**Films with (110) faces: electron affinity and band gap**

The table lists electron affinity and band gap for 7 films with (110) faces, calculated with PBEsol in VASP.

```
crystal        crystal structure                    film  electron affinity (eV)  band gap (eV)
CsI(110)               CsCl type                  15.9 Å                    1.50          3.462
Mg2SeS(110)               P4/mmm                   8.0 Å                    3.23          2.285
GaAlAs2(110)              Pmn2_1                  10.8 Å                    4.00          0.951
YN(110)                rock salt                   6.9 Å                    1.91          0.947
GeSnTeSe(110)               P4mm                   5.9 Å                    3.43          0.787
GaAlN2(110)               P4/mmm                  18.6 Å                    3.65          0.751
HgS(110)                       –  10 Å, S at the surface                    5.01          0.503
```

- A larger electron affinity is mostly accompanied by a smaller band gap.
- GaAlAs2(110) and GeSnTeSe(110) deviate from this tendency. GaAlAs2(110) has the larger electron affinity of the two (4.00 eV against 3.43 eV), yet its band gap is larger than that of GeSnTeSe(110) (0.951 eV against 0.787 eV).
- Of all entries, CsI(110) has the largest band gap, 3.462 eV, and HgS(110) the smallest, 0.503 eV.